### The gap between filled and empty levels and maximum atomic spin moment of point defects in crystals that contain silicon

We calculated the gap between filled and empty levels and maximum atomic spin moment of 8 point defects in crystals that contain silicon with HSE06 in VASP, and the results are listed below. The crystal structures had been relaxed beforehand with r2SCAN.

```json
[
  {"crystal": "Mg2SiSnO6", "crystal structure": "R3", "defect": "Al-doped, cell of 40 atoms", "gap between filled and empty levels (eV)": 0.0, "max. spin moment of an atom (μB)": 0.07},
  {"crystal": "TiSiC2", "crystal structure": "P3m1", "defect": "Al-doped, cell of 32 atoms", "gap between filled and empty levels (eV)": 0.0, "max. spin moment of an atom (μB)": 0.14},
  {"crystal": "Cs2SiF6", "crystal structure": "Fm-3m", "defect": "Ga-doped, cell of 36 atoms", "gap between filled and empty levels (eV)": 0.7, "max. spin moment of an atom (μB)": 0.16},
  {"crystal": "Si5GeN8", "crystal structure": "I-4", "defect": "N vacancy (next to 3 Si), cell of 27 atoms", "gap between filled and empty levels (eV)": 1.1, "max. spin moment of an atom (μB)": 0.22},
  {"crystal": "Sc2Si2O7", "crystal structure": "C2/m", "defect": "Sr-doped, cell of 33 atoms", "gap between filled and empty levels (eV)": 0.4, "max. spin moment of an atom (μB)": 0.28},
  {"crystal": "SiC", "crystal structure": "P3m1", "defect": "Li-doped, cell of 70 atoms", "gap between filled and empty levels (eV)": 1.2, "max. spin moment of an atom (μB)": 0.31},
  {"crystal": "SiGe3Sn2N8", "crystal structure": "R3m", "defect": "Ge vacancy, cell of 27 atoms", "gap between filled and empty levels (eV)": 0.2, "max. spin moment of an atom (μB)": 0.55},
  {"crystal": "SiO2", "crystal structure": "I-42d", "defect": "12.5% Fe", "gap between filled and empty levels (eV)": 2.2, "max. spin moment of an atom (μB)": 3.39}
]
```

The gap between filled and empty levels and the maximum atomic spin moment mostly go up together in this table: a larger gap between filled and empty levels usually comes with a larger maximum atomic spin moment. The N vacancy in Si5GeN8 goes against this: its gap between filled and empty levels is larger than that of the Ge vacancy in SiGe3Sn2N8 (1.1 eV against 0.2 eV), yet its maximum atomic spin moment is smaller (0.22 μB against 0.55 μB).